**Results for point defects in crystals that contain aluminium: outward shift of the neighbours, maximum shift of a host atom and density of states near the Fermi level**

This section reports outward shift of the neighbours, maximum shift of a host atom and density of states near the Fermi level of 13 point defects in crystals that contain aluminium, computed with PBE in VASP.

| crystal | crystal structure | defect | mean outward shift of neighbours (Å) | max. shift of a host atom (Å) | DOS within 0.4 eV of the Fermi level (states/eV per atom) |
|---|---|---|---|---|---|
| AlRu | CsCl type | Al-on-Ru antisite, cell of 32 atoms | 0.1 | 0.1 | 0.65 |
| AlNiCu | P3m1 | Ni vacancy, cell of 26 atoms | 0.0 | 0.1 | 0.57 |
| TiAl10Mo | P312 | Ti-on-Al antisite (site 4 of 5), cell of 36 atoms | 0.0 | 0.0 | 0.47 |
| LiYAlSi2 | Imm2 | Al vacancy, cell of 34 atoms | -0.1 | 0.1 | 0.44 |
| AlCo | CsCl type | Al vacancy, cell of 31 atoms | 0.0 | 0.0 | 0.43 |
| HfTaAlC | P-3m1 | Ta-on-Al antisite, cell of 32 atoms | 0.0 | 0.0 | 0.41 |
| CaAl2InAs | P3m1 | As-on-Ca antisite, cell of 30 atoms | -0.1 | 0.3 | 0.41 |
| Al4Ni | R-3m | Ni vacancy, cell of 34 atoms | -0.1 | 0.1 | 0.39 |
| Al3NiRu | I4mm | Al vacancy (next to 2 Al, 4 Ni and 4 Ru), cell of 24 atoms | 0.0 | 0.5 | 0.38 |
| AlCu3 | P4/mmm | Al vacancy, cell of 31 atoms | 0.0 | 0.0 | 0.32 |
| Al2Cu | I4/mcm | Al-on-Cu antisite, cell of 24 atoms | 0.1 | 0.1 | 0.31 |
| TaNbAl6 | P4/mmm | Al-on-Ta antisite, cell of 32 atoms | 0.0 | 0.0 | 0.28 |
| TaAlB4 | Pmmm | B vacancy (site 1 of 2), cell of 23 atoms | 0.1 | 0.1 | 0.15 |

Of the crystals listed, the Al-on-Ru antisite in AlRu has the highest density of states near the Fermi level, at 0.65 states/eV per atom, and the B vacancy in TaAlB4 the lowest, at 0.15 states/eV per atom. No clear dependence of the density of states near the Fermi level on the outward shift of the neighbours can be read from the table.